Crystals with the half-Heusler structure and their calculated minimum direct gap, volume per atom and density

The minimum direct gap, volume per atom and density given below for 6 crystals with the half-Heusler structure come from calculations with PBEsol+D3(BJ) in GPAW 26.7.0. The mean atomic mass needs no calculation, as it follows from the formula alone.

```json
[
  {"crystal": "LiAlC", "minimum direct gap (eV)": 3.39, "volume per atom (Å³)": 9.59, "mean atomic mass (u)": 15.31, "density (g/cm³)": 2.65},
  {"crystal": "NaAlSi", "minimum direct gap (eV)": 1.50, "volume per atom (Å³)": 19.54, "mean atomic mass (u)": 26.02, "density (g/cm³)": 2.21},
  {"crystal": "LiGaC", "minimum direct gap (eV)": 1.94, "volume per atom (Å³)": 10.03, "mean atomic mass (u)": 29.56, "density (g/cm³)": 4.89},
  {"crystal": "KAlSi", "minimum direct gap (eV)": 0.61, "volume per atom (Å³)": 23.49, "mean atomic mass (u)": 31.39, "density (g/cm³)": 2.22},
  {"crystal": "LiZnP", "minimum direct gap (eV)": 1.84, "volume per atom (Å³)": 14.65, "mean atomic mass (u)": 34.43, "density (g/cm³)": 3.90},
  {"crystal": "LiInC", "minimum direct gap (eV)": 0.27, "volume per atom (Å³)": 12.39, "mean atomic mass (u)": 44.59, "density (g/cm³)": 5.97}
]
```

The volume per atom tends to run against the minimum direct gap, being smaller for most crystals whose minimum direct gap is larger. A counterexample is NaAlSi, whose minimum direct gap (1.50 eV) is larger than that of LiInC (0.27 eV) but whose volume per atom (19.54 Å³) is larger than the value for LiInC (12.39 Å³). Along LiAlC 9.59 Å³, LiGaC 10.03 Å³, LiInC 12.39 Å³, with only one element changing down its group, the volume per atom goes up each time. The largest volume per atom in the table belongs to KAlSi, at 23.49 Å³, while LiAlC has the smallest, at 9.59 Å³.